Computed minimum direct gap and formation energy of selected crystals of four elements

Listed here are the minimum direct gap and formation energy of 7 crystals of four elements, as obtained from vdW-DF-C09 calculations run in SIESTA 5.4.2. It should be remembered that not all of these crystals need be makeable. The calculations do not decide this, and some exist only on paper.

| crystal | minimum direct gap (eV) | formation energy (eV/atom) |
|---|---|---|
| Ta3NbN4O4 (Cm) | 2.1 | -2.23 |
| Na2NbBiO6 (R3) | 1.2 | -2.03 |
| SnPb4TeSe4 (R3m) | 0.3 | -0.55 |
| Mg2Zn2CdO5 (Imm2) | 1.0 | -2.00 |
| Bi2Sb2Te3Se3 (Cm) | 0.2 | -0.24 |
| MgZnCd2Se4 (Cm) | 1.1 | -0.72 |
| ZrSnPb2O6 (P4mm) | 2.4 | -2.15 |

Crystals with a higher formation energy mostly have a smaller minimum direct gap. The tendency does not hold for MgZnCd2Se4 and Mg2Zn2CdO5. With -0.72 eV/atom against -2.00 eV/atom, MgZnCd2Se4 has the higher formation energy, but with 1.1 eV against 1.0 eV, its minimum direct gap is larger.